**A table of minimum direct gaps for crystals that contain indium**

The table below collects the minimum direct gaps for 12 crystals that contain indium, computed with AM05 in SIESTA 5.4.2. Before any of these calculations, the crystal structures had been relaxed with PBEsol, which is another method. The mean atomic mass column isn't a calculated result, since it simply follows from the formula.

```
crystal               minimum direct gap (eV)  mean atomic mass (u)
ScAlInN3 (Imm2)                          2.06                 38.13
In2O3 (R-3c)                             1.17                 55.53
ScInCu2O4 (C2/m)                         1.28                 43.86
YScInN3 (Imm2)                           1.43                 48.45
Y2GaInO6 (P-6m2)                         2.63                 45.83
InBiS3 (P2_1/m)                          1.52                 84.00
Sc2InN3 (P4/mmm)                         0.24                 41.13
Y4Sc3InN8 (P2/m)                         0.30                 44.84
Sc3In2N5 (R-3m)                          1.16                 43.45
AlGa3In2N6 (P3m1)                        0.80                 45.82
Na2InH4ClO4 (P4/nmm)                     3.50                 22.02
InPS4 (I-4)                              2.41                 45.67
```

- Sorting these crystals by mean atomic mass tells us nothing clear about their minimum direct gap.
- Nothing in the table has a minimum direct gap above that of Na2InH4ClO4, 3.50 eV, or below that of Sc2InN3, 0.24 eV.
- Similar mean atomic mass doesn't mean similar minimum direct gap, as Y4Sc3InN8 (44.84 u) and InPS4 (45.67 u) show with a minimum direct gap of 0.30 eV and 2.41 eV respectively.